Density of states near the Fermi level and work function of films that contain platinum

The table below lists the density of states near the Fermi level and work function of 12 films that contain platinum, all calculated with PBE in CP2K 2026.2.

```
crystal          crystal structure                     film  DOS within 0.2 eV of the Fermi level (states/eV per atom)  work function (eV)
ZnAl4Ga4Pt(010)                  –  12 Å, Al at the surface                                                       0.39                4.05
Ni4PtSi5(001)                    –  11 Å, Pt at the surface                                                       0.41                4.91
PtAs2(11-20)             CdI2 type                    5.4 Å                                                       0.50                4.80
Pt2Ge(10-10)                 P-62m                    5.9 Å                                                       0.49                4.93
Al2NiPt(100)                Pmn2_1                    8.3 Å                                                       0.45                4.86
VNiPt(010)                    Imm2                    9.1 Å                                                       1.30                4.57
Y2ZnPt(110)                 P4/mmm                   10.1 Å                                                       0.81                3.39
PtRuO4(100)                   Cmmm                    6.4 Å                                                       0.60                6.39
PdPtSiGe(100)               Pmn2_1                    7.2 Å                                                       0.44                4.55
FeCoPt(0001)                     –  12 Å, Pt at the surface                                                       0.73                5.30
LiPt(11-20)                WC type                    6.9 Å                                                       0.49                3.67
NiPtSi(110)           half-Heusler                    9.8 Å                                                       0.45                5.09
```

- The work function and the density of states near the Fermi level do not appear to be related in any clear way for these crystals.
- Of all the crystals in the table, PtRuO4(100) has the largest work function, 6.39 eV, and Y2ZnPt(110) the smallest, 3.39 eV.
- In work function, VNiPt(010) and PdPtSiGe(100) are almost alike, at 4.57 eV and 4.55 eV. In density of states near the Fermi level they are not: VNiPt(010) has 1.30 states/eV per atom, PdPtSiGe(100) has 0.44 states/eV per atom.